What follows are the calculated ionisation energy and band gap of 14 films that contain hafnium. The method was HSE06@PBE, and the program was GPAW 26.7.0. Before these calculations, the structures had already been relaxed with r2SCAN.

```
crystal         crystal structure    film  ionisation energy (eV)  band gap (eV)
HfSiO4(10-10)              P6_3mc   5.1 Å                     8.9           6.34
ZrHfO4(100)                  Cmmm  13.7 Å                     8.6           5.63
HfO2(100)                P4_2/nmc   7.1 Å                     7.0           5.59
ZrHf3O8(100)                 Cmmm  10.3 Å                     8.2           4.59
HfSnO4(110)                I4_1md   4.8 Å                     9.0           4.04
Hf2N2O(101)                I4/mmm   3.7 Å                     6.0           4.00
Y2HfO5(001)                  Cmcm   5.4 Å                     5.2           3.93
HfGeO4(100)                  Cmmm   6.5 Å                     9.3           3.43
Na2HfZnO4(010)               C2/m   7.8 Å                     5.4           3.23
Sr2HfSiO6(110)              Fm-3m   5.5 Å                     5.9           3.04
K4HfCS6(010)                 Imm2  17.0 Å                     5.2           2.72
HfSiC2(11-20)                P3m1   6.7 Å                     4.1           1.93
HfSe2(001)                 P2_1/c   9.9 Å                     5.7           1.82
ZrHfSe4(010)               P2_1/m   7.9 Å                     5.6           1.79
```

The band gap is largest for HfSiO4(10-10) (6.34 eV) and smallest for ZrHfSe4(010) (1.79 eV). The band gap and the ionisation energy mostly move together. A larger band gap usually comes with a higher ionisation energy. HfO2(100) and HfGeO4(100) break the pattern. The band gap of HfO2(100), 5.59 eV, is larger than the 3.43 eV of HfGeO4(100). Even so, its ionisation energy is lower: 7.0 eV against 9.3 eV. The 10 crystals that contain oxygen have a mean band gap of 4.38 eV. The others average 2.06 eV. The band gap of HfSnO4(110) is 4.04 eV, and that of Hf2N2O(101) is 4.00 eV. These are nearly the same. The ionisation energy, 9.0 eV against 6.0 eV, is clearly not.